## Volume per atom and lattice parameter c of crystals of space group P6_3/mmc

The table lists the volume per atom and lattice parameter c of 9 crystals of space group P6_3/mmc. All values were calculated with HSE06+D3 in VASP 6.6.1.

```
crystal,volume per atom (Å³),c (Å)
InSe,30.209,17.208
InS,26.848,16.540
GaSe,25.030,16.375
AlS,22.053,16.190
GaS,21.970,15.802
WSe2,20.218,13.128
MoSe2,20.110,13.084
WS2,17.946,12.582
MoS2,17.637,12.436
```

Of the crystals listed, InSe has the largest volume per atom, at 30.209 Å³. The smallest volume per atom belongs to MoS2, at 17.637 Å³. The ranking by lattice parameter c and the ranking by volume per atom coincide for every crystal in the table.